**The volumes per atom of crystals that contain tantalum**

The table lists the volumes per atom of 8 crystals that contain tantalum, calculated with r2SCAN+SOC in the unnamed code. The mean atomic mass in the table is fixed by the formula of each crystal, so no calculation is needed for it.

```
crystal	structure	mean atomic mass (u)	volume per atom (Å³)
HfTa	Cmmm	180	19.78
Ta5Mo3	P4/mmm	149	16.96
Ta2Al	P4_2/mnm	130	16.95
TaSiGe	I4mm	94	15.30
TaMoSi2Ge2	I4_1md	80	14.74
HfTaMoC3	Imm2	82	11.23
Ta5Mo3N8	Amm2	82	10.39
TaVC2	R-3m	64	10.07
```

The mean atomic mass mostly follows the volume per atom: crystals with a larger volume per atom generally show a higher mean atomic mass. Compare TaMoSi2Ge2 with Ta5Mo3N8: the volume per atom is larger for TaMoSi2Ge2 (14.74 Å³) than for Ta5Mo3N8 (10.39 Å³), while the mean atomic mass of TaMoSi2Ge2 (80 u) is lower than that of Ta5Mo3N8 (82 u). This is an exception to the tendency.